**Table of density of states near the Fermi level and maximum shift of a host atom for point defects in crystals that contain molybdenum**

Scope: 14 point defects in crystals that contain molybdenum. Quantities: density of states near the Fermi level and maximum shift of a host atom. Method: PBE+D3(BJ), run in VASP.

| crystal | crystal structure | defect | DOS within 0.4 eV of the Fermi level (states/eV per atom) | max. shift of a host atom (Å) |
|---|---|---|---|---|
| TaMoSe4 | P-6m2 | Mo vacancy, −0.75% biaxial strain in the (0001) plane, cell of 23 atoms | 0.70 | 0.036 |
| NbMoSe2S2 | P3m1 | Se-on-Mo antisite, cell of 24 atoms | 0.53 | 0.215 |
| VMoS4 | P-6m2 | V interstitial, cell of 25 atoms | 0.38 | 0.118 |
| ReMoS4 | Pmma | Mo-on-Re antisite, cell of 24 atoms | 0.37 | 0.087 |
| TiMo3S8 | P-6m2 | Mo vacancy (site 1 of 2), cell of 35 atoms | 0.37 | 0.102 |
| ReMoSeS3 | P3m1 | Re vacancy, cell of 23 atoms | 0.31 | 0.160 |
| ReWMo2S8 | Pmm2 | H interstitial, cell of 25 atoms | 0.31 | 0.088 |
| NbMoS4 | R3m | Nb vacancy, cell of 23 atoms | 0.29 | 0.068 |
| ReMoTeS3 | P3m1 | Te vacancy, cell of 23 atoms | 0.28 | 0.078 |
| NbW2MoS8 | Pmm2 | Nb-on-W antisite (site 1 of 2), cell of 24 atoms | 0.28 | 0.057 |
| ReMoSn2S8 | P3m1 | S-on-Sn antisite (site 2 of 2), cell of 36 atoms | 0.27 | 0.404 |
| TaWMo2Se8 | P3m1 | Se vacancy (site 8 of 8), cell of 35 atoms | 0.26 | 0.068 |
| NbMoSe4 | P-6m2 | Se-on-Nb antisite, cell of 24 atoms | 0.25 | 0.145 |
| ReMo3Te4S4 | Pm | S interstitial, cell of 25 atoms | 0.22 | 0.348 |

The maximum shift of a host atom is largest for the S-on-Sn antisite in ReMoSn2S8, at 0.404 Å, and smallest for the Mo vacancy in TaMoSe4, at 0.036 Å. Sorting by density of states near the Fermi level gives no clear ordering of the maximum shift of a host atom.